**Crystals of space group P-4m2 and their longitudinal speed of sound, bulk modulus, lattice parameter a and elastic constant C13**

Let's start with the table. It has 7 crystals of space group P-4m2, and the longitudinal speed of sound, bulk modulus, lattice parameter a and elastic constant C13 for each come from calculations with GFN1-xTB in tblite 0.8.0.

<table>
<tr><th>crystal</th><th>longitudinal speed of sound (km/s)</th><th>bulk modulus (GPa)</th><th>a (Å)</th><th>C13 (GPa)</th></tr>
<tr><td>AlB3P4</td><td>9.382</td><td>127.43</td><td>3.39</td><td>78.81</td></tr>
<tr><td>Al2AsP</td><td>6.061</td><td>69.10</td><td>3.93</td><td>54.08</td></tr>
<tr><td>Si7Sn</td><td>6.838</td><td>81.31</td><td>4.02</td><td>62.47</td></tr>
<tr><td>SiGe3</td><td>5.322</td><td>72.88</td><td>4.07</td><td>54.43</td></tr>
<tr><td>GaInP2</td><td>5.233</td><td>72.08</td><td>4.07</td><td>57.05</td></tr>
<tr><td>In3AsP2</td><td>4.238</td><td>62.52</td><td>4.24</td><td>53.15</td></tr>
<tr><td>In2AsP</td><td>4.075</td><td>60.31</td><td>4.26</td><td>51.42</td></tr>
</table>

Now compare longitudinal speed of sound with lattice parameter a: crystals with a higher longitudinal speed of sound mostly have a smaller lattice parameter a. If you compare Si7Sn with Al2AsP, it goes against the trend. Si7Sn has the higher longitudinal speed of sound (6.838 km/s against 6.061 km/s), and still its lattice parameter a (4.02 Å) is larger than that of Al2AsP (3.93 Å). The longitudinal speed of sound spans from 4.075 km/s for In2AsP up to 9.382 km/s for AlB3P4. Averaged over the 3 crystals that contain indium, the longitudinal speed of sound is 4.515 km/s, while the others come to 6.901 km/s.